The lattice parameter a and density of states near the Fermi level of 15 crystals of space group P-3m1 that contain nitrogen were calculated with AM05 in VASP and are tabulated below.

```
crystal	a (Å)	DOS within 0.2 eV of the Fermi level (states/eV per atom)
TaNbN2	2.905	0.27
Hf2NbN3	3.160	0.33
HfTa2N3	3.116	0.35
Zr2NbN3	3.188	0.37
TaMoN2	2.859	0.38
NbMoN2	2.860	0.38
HfW2N3	3.045	0.40
HfNb2N3	3.116	0.40
MnAg2N2	2.869	0.41
WMoN2	2.823	0.43
TiNb2N3	3.034	0.43
Ti2NbN3	3.008	0.46
HfMo2N3	3.059	0.49
HfRu2N3	3.228	0.60
NbMo2N3	3.093	0.64
```

The largest lattice parameter a, 3.228 Å, belongs to HfRu2N3, the smallest, 2.823 Å, to WMoN2. Density of states near the Fermi level and lattice parameter a are not clearly related in these crystals.